Minimum direct gaps across crystals that contain lithium, as calculated

PySCF 2.15.1 calculations at the PBE level supplied the minimum direct gaps of the 9 crystals that contain lithium collected here. All geometries had first been relaxed with PBEsol, a different method from the one used here. No calculation is behind the mean atomic mass. The formula of each crystal determines it.

| crystal | structure | minimum direct gap (eV) | mean atomic mass (u) |
|---|---|---|---|
| LiS | P6_3/mmc | 1.044 | 19.50 |
| Li5PS4Cl2 | Amm2 | 2.740 | 22.07 |
| KLiS2 | P6_3/mmc | 0.803 | 27.54 |
| LiNbO3 | P4mm | 2.613 | 29.57 |
| Li2TaNbO6 | I4mm | 1.952 | 38.37 |
| KLiTa2O6 | R32 | 2.603 | 50.39 |
| LiAsSe2 | Cc | 0.626 | 59.95 |
| Li2AgSb | F-43m | 0.322 | 60.88 |
| LiSbSe2 | P3m1 | 0.350 | 71.66 |

Across the table, minimum direct gaps run from 0.322 eV for Li2AgSb to 2.740 eV for Li5PS4Cl2. A higher mean atomic mass generally goes with a smaller minimum direct gap here, although individual crystals may not follow it. LiNbO3 and LiS do not fit the pattern. The mean atomic mass of LiNbO3, 29.57 u, is higher than that of LiS, 19.50 u, but its minimum direct gap is larger: 2.613 eV versus 1.044 eV. Those that contain oxygen, 3 in all, reach a mean minimum direct gap of 2.389 eV, while the remaining crystals average 0.981 eV.